# Results for density and lattice parameter a of crystals of space group P-4m2

Below, 7 crystals of space group P-4m2 are listed together with their density and lattice parameter a, which were obtained from AM05+U calculations in VASP.

| crystal | density (g/cm³) | a (Å) |
|---|---|---|
| Al2O3 | 3.305 | 3.292 |
| Ni2AsBr | 6.425 | 3.292 |
| In2O3 | 6.501 | 3.692 |
| Gd2O3 | 7.428 | 3.808 |
| MgMnS2 | 2.630 | 3.997 |
| MgMnSe2 | 3.747 | 4.202 |
| MgMnTe2 | 4.168 | 4.548 |

The lowest density was calculated for MgMnS2 and the highest for Gd2O3, with values of 2.630 g/cm³ and 7.428 g/cm³ respectively. No consistent trend of the lattice parameter a with the density could be identified in the table. The density is seen to rise at every step of the series MgMnS2 2.630 g/cm³, MgMnSe2 3.747 g/cm³, MgMnTe2 4.168 g/cm³, in which a single element is replaced by the next one down its group.